Here we look at 6 crystals that contain nickel. For each one, the table gives the formation energy, Poisson's ratio and Debye temperature as calculated with MACE-MPA-0 using MACE.

\begin{tabular}{lrrrr}
\hline
crystal & structure & formation energy (eV/atom) & Poisson's ratio & elastic Debye temperature (K) \\
\hline
Al3CoNi4Si2 & Amm2 & -0.55 & 0.3682 & 432 \\
Co4NiCu3 & P2 & 0.11 & 0.2974 & 452 \\
Ti2ZnNi & P4/mmm & -0.25 & 0.3781 & 316 \\
Fe3CoNi6Pt2 & Pm & -0.10 & 0.3060 & 409 \\
NiPd3Pt2SiGe2 & Pm & -0.53 & 0.3899 & 249 \\
Mn2Ni4PdPt & Pmmm & -0.18 & 0.2936 & 407 \\
\hline
\end{tabular}

Next, compare formation energy and Poisson's ratio. In this table, a higher formation energy usually goes along with a lower Poisson's ratio. Exceptions do occur, such as Co4NiCu3 compared with Mn2Ni4PdPt. With 0.11 eV/atom against -0.18 eV/atom, Co4NiCu3 has the higher formation energy, but its Poisson's ratio (0.2974) is higher than that of Mn2Ni4PdPt (0.2936).